## Phosphorus-doped crystals compared by change in volume per atom and distance to the site's neighbours

Calculations with SevenNet-0 in SevenNet 0.13.0 provided the change in volume per atom and distance to the site's neighbours of 11 phosphorus-doped crystals, which are summarized in the table below.

| crystal | crystal structure | defect | change in volume (%) | mean distance to neighbours (Å) |
|---|---|---|---|---|
| LiHS | Pmc2_1 | P-doped, cell of 24 atoms | 0.450 | 1.453 |
| C | diamond | P-doped, cell of 32 atoms | 2.849 | 1.748 |
| SiC | P6_3mc | P-doped, cell of 32 atoms | 3.906 | 2.192 |
| MgSe2 | P6_3/mmc | P-doped, cell of 24 atoms | -0.510 | 2.254 |
| ZnS | R3m | P-doped, cell of 32 atoms | 0.376 | 2.317 |
| LuOs3B2 | P6/mmm | P-doped, cell of 36 atoms | 1.236 | 2.339 |
| Si11Ge3 | Cm | P-doped, cell of 28 atoms | -0.440 | 2.369 |
| Si2Sn | F222 | P-doped, +1.6% biaxial strain in the (110) plane, cell of 30 atoms | -0.105 | 2.375 |
| Nb3CN2 | P-6m2 | P-doped, cell of 24 atoms | 3.810 | 2.429 |
| Ge | diamond | P-doped, cell of 54 atoms | -0.419 | 2.430 |
| Ba2I2O | Ibam | P-doped, cell of 50 atoms | 2.110 | 3.044 |

The distance to the site's neighbours does not follow the change in volume per atom in any evident way for this set of crystals. If the table is split into the 3 crystals that contain carbon and the remainder, the mean change in volume per atom is 3.522 % in the first group and 0.337 % in the second. Among these crystals, P-doped SiC has the largest change in volume per atom (3.906 %), while P-doped MgSe2 has the smallest (-0.510 %).